# A comparison of effective hole mass, elastic constant C13, Poisson's ratio and mean nearest-neighbour distance across crystals of space group P3m1

Listed below are the effective hole mass, elastic constant C13, Poisson's ratio and mean nearest-neighbour distance of 6 crystals of space group P3m1, each of them calculated at the LDA level with VASP.

```
crystal  hole mass (mₑ)  C13 (GPa)  Poisson's ratio  mean nearest-neighbour distance (Å)
HfSeS              0.26        8.4             0.21                                2.552
Ga2AsP             0.18       34.7             0.25                                2.370
B6Sb5As            0.22       41.0             0.18                                2.199
BeCdSeS            0.45       46.9             0.32                                2.216
Cd6SeS5            0.30       48.7             0.37                                2.508
GaInN2             0.20      101.2             0.30                                1.993
```

- As a rough tendency, rather than a strict rule, the Poisson's ratio is higher for those crystals whose elastic constant C13 is higher.
- B6Sb5As runs against this tendency: its elastic constant C13 of 41.0 GPa is higher than that of HfSeS (8.4 GPa), yet its Poisson's ratio, 0.18, is lower than the 0.21 found for HfSeS.
- Within this set, Cd6SeS5 has the highest Poisson's ratio, at 0.37, whereas B6Sb5As has the lowest Poisson's ratio, at 0.18.